### Maximum zone-centre phonon frequency without LO shift, mean nearest-neighbour distance and lattice parameter c for a set of crystals of the CdI2 type that contain sulfur

Below are 9 crystals of the CdI2 type that contain sulfur with their maximum zone-centre phonon frequency without LO shift, mean nearest-neighbour distance and lattice parameter c. Each value was calculated in GPAW 26.7.0 with PBE+D3(BJ).

| crystal | max. phonon at Γ, no LO shift (cm⁻¹) | mean nearest-neighbour distance (Å) | c (Å) |
|---|---|---|---|
| PtS2 | 331.76 | 2.3961 | 4.64 |
| IrS2 | 359.10 | 2.3621 | 4.71 |
| TiS2 | 382.58 | 2.4103 | 5.50 |
| VS2 | 447.18 | 2.3373 | 5.60 |
| ZrS2 | 322.68 | 2.5535 | 5.70 |
| NbS2 | 405.84 | 2.4668 | 5.73 |
| HfS2 | 333.01 | 2.5413 | 5.75 |
| TaS2 | 376.60 | 2.4670 | 5.77 |
| SnS2 | 335.06 | 2.5798 | 5.79 |

The table shows a trend. Where the lattice parameter c is larger, the mean nearest-neighbour distance is mostly larger. Compare VS2 and PtS2. VS2 has the larger lattice parameter c, 5.60 Å against 4.64 Å. But its mean nearest-neighbour distance is smaller, 2.3373 Å against 2.3961 Å.